**Crystals that contain rhodium: volume per atom, density of states near the Fermi level and density**

I ran MS2 calculations in GPAW for 10 crystals that contain rhodium. The table gives the resulting volume per atom, density of states near the Fermi level and density for each of them.

| crystal | structure | volume per atom (Å³) | DOS within 0.2 eV of the Fermi level (states/eV per atom) | density (g/cm³) |
|---|---|---|---|---|
| Rh2Sb | antifluorite | 17.788 | 0.39 | 10.19 |
| Al2Rh | P4/mmm | 16.751 | 0.41 | 5.18 |
| Zr3Al3Cu2Rh | P-62m | 16.663 | 0.76 | 6.47 |
| TaRh | P4/mmm | 15.450 | 0.75 | 15.25 |
| Rh2As | antifluorite | 15.321 | 0.34 | 10.14 |
| PtRh | P4/mmm | 14.310 | 1.59 | 17.29 |
| Rh2P | antifluorite | 13.971 | 0.30 | 9.38 |
| Ga2RhRu | Heusler | 13.405 | 0.27 | 10.64 |
| Al2RhRu | Heusler | 13.245 | 0.25 | 8.08 |
| MnRh3B2C2 | P-6m2 | 9.621 | 0.28 | 8.83 |

The largest volume per atom in the table belongs to Rh2Sb (17.788 Å³), the smallest to MnRh3B2C2 (9.621 Å³). I see a tendency for density of states near the Fermi level and volume per atom to go up together, with some exceptions. Among the exceptions I count PtRh and Rh2Sb. Here the crystal with the higher density of states near the Fermi level, PtRh (1.59 states/eV per atom against 0.39 states/eV per atom), has the smaller volume per atom (14.310 Å³ against 17.788 Å³). Along Rh2P 13.971 Å³, Rh2As 15.321 Å³, Rh2Sb 17.788 Å³ only one element is replaced, each time by the next one down the same group, and the volume per atom goes up every time.